Calculated outward shift of the neighbours and maximum shift of a host atom for 11 point defects in crystals that contain oxygen. Method PBEsol, program GPAW 26.7.0.

| crystal | crystal structure | defect | mean outward shift of neighbours (Å) | max. shift of a host atom (Å) |
|---|---|---|---|---|
| WMoO6 | P4mm | O vacancy (next to 1 Mo and 1 W), cell of 31 atoms | -0.04 | 2.18 |
| Al4Bi2O9 | Pbam | Bi vacancy, cell of 29 atoms | 0.24 | 0.59 |
| Al3InO6 | R3 | O vacancy (4-fold site), cell of 39 atoms | -0.06 | 0.51 |
| HfGeO4 | I4_1/a | Hf vacancy, cell of 23 atoms | 0.20 | 0.49 |
| GeO2 | Pbcn | O vacancy, cell of 23 atoms | -0.05 | 0.35 |
| ScZnInO4 | R3m | Zn vacancy, cell of 27 atoms | 0.24 | 0.29 |
| TiO2 | Pbcn | Ti vacancy, cell of 23 atoms | 0.16 | 0.29 |
| SiGeO4 | P2_1 | Ge-on-Si antisite, cell of 24 atoms | 0.12 | 0.16 |
| La2O3 | P-3m1 | O vacancy (4-fold site), cell of 29 atoms | 0.07 | 0.12 |
| WO3 | ReO3 type | O vacancy, cell of 31 atoms | 0.11 | 0.11 |
| Hf4Ti2SiGeO16 | P-4m2 | Ti-on-Hf antisite (site 1 of 3), cell of 24 atoms | -0.03 | 0.05 |

No clear relation between maximum shift of a host atom and outward shift of the neighbours in this table.